The band gap and electron affinity of films with (110) faces

None of the values in this table are measured. The band gap and electron affinity of these 16 films with (110) faces come from PBE calculations carried out in GPAW 26.7.0. Before these calculations, the structures had been relaxed with LDA, which is not the method used for the values here.

```
crystal	crystal structure	film	band gap (eV)	electron affinity (eV)
CaF2(110)	fluorite	20.7 Å	5.7	0.917
In3SbP2(110)	–	12 Å, Sb at the surface	0.4	3.785
MgO(110)	zinc blende	11.2 Å	3.0	2.459
CsRb2Cl3(110)	–	8 Å, Rb at the surface	4.3	1.302
ScAlN2(110)	P4/mmm	12.8 Å	1.2	2.314
In3AsP2(110)	–	12 Å, As at the surface	1.1	3.846
CsAg2Cl3(110)	–	8 Å, Ag at the surface	0.7	6.228
In4Se3(110)	Pnnm	9.3 Å	0.2	4.263
ZrSnS4(110)	Imma	10.2 Å	1.2	4.938
ZnSnSb2(110)	I-42d	4.4 Å	0.5	4.250
GaPO4(110)	C222_1	9.7 Å	4.1	3.776
SiO2(110)	C222_1	4.3 Å	5.6	2.716
InP(110)	–	12 Å, P at the surface	1.2	3.965
CsTl2Cl3(110)	–	8 Å, Tl at the surface	2.3	3.703
Sn(110)	diamond	11.8 Å, H-capped	0.5	3.966
CdO(110)	zinc blende	3.5 Å	1.0	4.688
```

As a rule, the crystals with a larger band gap have a smaller electron affinity, though the rule is not strict. The tendency does not hold everywhere. Take ZrSnS4(110) and In3SbP2(110): ZrSnS4(110) has the larger band gap, 1.2 eV against 0.4 eV, but its electron affinity of 4.938 eV is larger than the 3.785 eV of In3SbP2(110). Of all the crystals listed, CaF2(110) has the largest band gap (5.7 eV) and In4Se3(110) the smallest (0.2 eV).